Computed elastic constant C11 and volume per atom: crystals of space group R3m

For 11 crystals of space group R3m, elastic constant C11 and volume per atom were calculated with PET-OMAD-S+D3(BJ) in UPET and are tabulated below.

| crystal | C11 (GPa) | volume per atom (Å³) |
|---|---|---|
| MgZnSe2 | 87 | 23.43 |
| BiSbTe2S | 86 | 27.85 |
| Bi2TeSeS | 84 | 27.30 |
| SnPbSb2 | 45 | 37.76 |
| BiSb3Te2Se4 | 77 | 26.84 |
| Al2AsP | 140 | 21.06 |
| BiSb3S6 | 86 | 22.74 |
| Sb2Te2S | 76 | 26.97 |
| Zn5TeS4 | 119 | 20.20 |
| Zn7Se3S4 | 125 | 19.92 |
| ZnSiN2 | 341 | 10.26 |

The highest elastic constant C11 belongs to ZnSiN2 (341 GPa), the lowest to SnPbSb2 (45 GPa). Crystals whose volume per atom is larger tend to have a lower elastic constant C11. An exception: BiSbTe2S has the larger volume per atom (27.85 Å³ against 26.84 Å³ for BiSb3Te2Se4) but a higher elastic constant C11 (86 GPa against 77 GPa). For the 4 entries that contain zinc, the mean elastic constant C11 comes to 168 GPa, compared with 85 GPa for the rest.